Change in volume per atom, substitution energy and distance to the site's neighbours computed for point defects in crystals that contain selenium

The table below lists the change in volume per atom, substitution energy and distance to the site's neighbours of 11 point defects in crystals that contain selenium, calculated with PBE+D3(BJ) in Quantum ESPRESSO 7.5.

\begin{tabular}{lrrrrr}
\hline
crystal & crystal structure & defect & change in volume (\%) & substitution energy (eV) & mean distance to neighbours (Å) \\
\hline
Bi4SeS & P-3m1 & Te-doped, cell of 36 atoms & 1.62 & 0.5 & 3.1123 \\
In4Te2SeS & P3m1 & Br-doped, cell of 32 atoms & 1.50 & 0.4 & 2.8693 \\
Se & P3\_121 & Bi-doped, cell of 27 atoms & 0.64 & 0.0 & 2.7522 \\
Bi2TeSe & P3m1 & Cl-doped, cell of 36 atoms & -0.01 & -0.4 & 3.2020 \\
Sb4SeS5 & Cm & Pb-doped, cell of 30 atoms & -0.06 & -0.2 & 2.9274 \\
Sn2SeS3 & P3m1 & As-doped, cell of 24 atoms & -0.32 & 1.5 & 2.7288 \\
Al4TeSeS2 & P3m1 & Hg-doped, cell of 32 atoms & -0.66 & 1.5 & 2.6469 \\
BiSbTe2Se & R3m & Ge-doped, cell of 35 atoms & -0.85 & 0.4 & 2.9874 \\
GaInSe2 & R3m & P-doped, cell of 28 atoms & -1.62 & 1.6 & 2.4968 \\
GaIn3Te2Se2 & P3m1 & P-doped, cell of 32 atoms & -2.00 & 1.2 & 2.4309 \\
In4Se3S & P3m1 & Zn-doped, cell of 32 atoms & -2.07 & 0.6 & 2.4602 \\
\hline
\end{tabular}

A larger distance to the site's neighbours mostly goes with a lower substitution energy in this table. An exception: Te-doped Bi4SeS has a larger distance to the site's neighbours than Bi-doped Se (3.1123 Å and 2.7522 Å), but the substitution energy of Te-doped Bi4SeS, 0.5 eV, is higher than that of Bi-doped Se, 0.0 eV. The substitution energy ranges from -0.4 eV for Cl-doped Bi2TeSe to 1.6 eV for P-doped GaInSe2.